**Computed ionisation energy, electron affinity and minimum direct gap across films with (100) faces**

Here are calculated values for 10 films with (100) faces, covering ionisation energy, electron affinity and minimum direct gap, obtained with PBEsol using VASP. The geometries used here come from an earlier relaxation with PBE.

| crystal | crystal structure | film | ionisation energy (eV) | electron affinity (eV) | minimum direct gap (eV) |
|---|---|---|---|---|---|
| LiSiNO(100) | Pca2_1 | 10.5 Å | 6.02 | 2.49 | 3.62 |
| YAl3N4(100) | C2/m | 19.8 Å | 3.69 | 2.57 | 1.21 |
| Si3Ge2Sn(100) | Imm2 | 6.1 Å, H-capped | 4.59 | 3.58 | 1.01 |
| Si4Ge(100) | C2/m | 16.9 Å, H-capped | 4.63 | 3.84 | 0.85 |
| LiP5(100) | Pna2_1 | 5.3 Å | 4.58 | 3.93 | 0.73 |
| ZrTiO4(100) | I-4m2 | 7.8 Å | 6.86 | 3.94 | 3.17 |
| ScInO3(100) | C2/m | 11.5 Å | 6.68 | 4.36 | 2.49 |
| Al3AsP2(100) | I-4m2 | 9.9 Å | 5.53 | 4.70 | 1.09 |
| SnSiO4(100) | P-42_1m | 11.3 Å | 7.46 | 5.61 | 1.85 |
| SnO2(100) | rutile | 4.8 Å | 8.07 | 6.32 | 1.85 |

As a rough rule in this table, the electron affinity is larger for crystals whose ionisation energy is higher, although not every pair follows it. This does not hold for LiSiNO(100) and LiP5(100): the ionisation energy of LiSiNO(100) is higher (6.02 eV compared with 4.58 eV), but its electron affinity is smaller, 2.49 eV against 3.93 eV. Likewise, the ionisation energy of ZrTiO4(100) is higher than that of Al3AsP2(100) (6.86 eV compared with 5.53 eV), although its electron affinity (3.94 eV) is smaller than the 4.70 eV found for Al3AsP2(100). For the 3 crystals that contain tin, the mean electron affinity is 5.17 eV. The rest of the table averages 3.69 eV. The electron affinity is largest for SnO2(100), at 6.32 eV, and smallest for LiSiNO(100), at 2.49 eV.